For 8 crystals of space group P6_3/mmc, we calculated the minimum direct gaps. The calculations used LDA and were carried out in ABINIT 10.8.3. The crystal structures were relaxed beforehand with PBEsol. The mean atomic mass is not a computed result. It follows directly from each formula.

<table>
<tr><th>crystal</th><th>minimum direct gap (eV)</th><th>mean atomic mass (u)</th></tr>
<tr><td>Li3P</td><td>2.03</td><td>12.95</td></tr>
<tr><td>TiO2</td><td>3.29</td><td>26.62</td></tr>
<tr><td>ScN</td><td>1.02</td><td>29.48</td></tr>
<tr><td>LiNbO2</td><td>1.64</td><td>32.96</td></tr>
<tr><td>YN</td><td>0.84</td><td>51.46</td></tr>
<tr><td>AlAuO2</td><td>1.76</td><td>63.99</td></tr>
<tr><td>ScAuO2</td><td>1.88</td><td>68.48</td></tr>
<tr><td>YAuO2</td><td>2.58</td><td>79.47</td></tr>
</table>

Sorting the crystals by minimum direct gap does not sort them by mean atomic mass in any recognisable way. The 5 crystals that contain oxygen have a mean minimum direct gap of 2.23 eV. The others average 1.30 eV.